Log entry: volume per atom, formation energy and density of crystals of space group Imm2 that contain nitrogen

The numbers in this table are calculated, not measured: volume per atom, formation energy and density for 16 crystals of space group Imm2 that contain nitrogen, from PET-MAD-S 1.6 runs in UPET 0.3.1. The mean atomic mass doesn't depend on the calculations at all. It follows from the formula.

```
crystal      volume per atom (Å³)  mean atomic mass (u)  formation energy (eV/atom)  density (g/cm³)
B5Sb3N2                      12.6                  44.7                       0.518             5.88
GaIn2As2N                    21.7                  77.2                      −0.130             5.92
GaIn2AsN2                    17.5                  67.0                      −0.199             6.36
AlIn3P2N2                    19.0                  57.7                      −0.260             5.03
B3AsN2                        8.1                  22.6                      −0.301             4.60
WMoN2                        10.1                  77.0                      −0.319            12.65
SrGe6N8                      13.6                  42.4                      −0.359             5.16
BaGe6N8                      13.8                  45.7                      −0.388             5.49
Hf3Ge3N8                     11.8                  61.8                      −0.857             8.69
YAlInN3                      11.9                  45.5                      −0.957             6.35
HfNbWN3                      10.9                  82.9                      −1.008            12.61
YAlGaN3                      10.9                  37.9                      −1.038             5.76
Zr3Hf2SiCN3                  13.6                  71.3                      −1.375             8.71
Hf4NbC3N2                    11.9                  87.1                      −1.404            12.12
YScAl3N5                     10.4                  28.5                      −1.482             4.57
Zr2HfTiN4                    11.3                  58.1                      −1.911             8.54
```

Of all crystals in the table, WMoN2 has the highest density (12.65 g/cm³) and YScAl3N5 the lowest density (4.57 g/cm³). In most cases the crystal with the higher mean atomic mass also has the higher density. Compare GaIn2As2N with Hf3Ge3N8: mean atomic mass is 77.2 u and 61.8 u, density is 5.92 g/cm³ and 8.69 g/cm³. So GaIn2As2N has the higher mean atomic mass but the lower density. Why is GaIn2As2N less dense than Hf3Ge3N8 when its atoms are heavier? They take up more space, 21.7 Å³ per atom against 11.8 Å³, and density is simply mean atomic mass divided by volume per atom.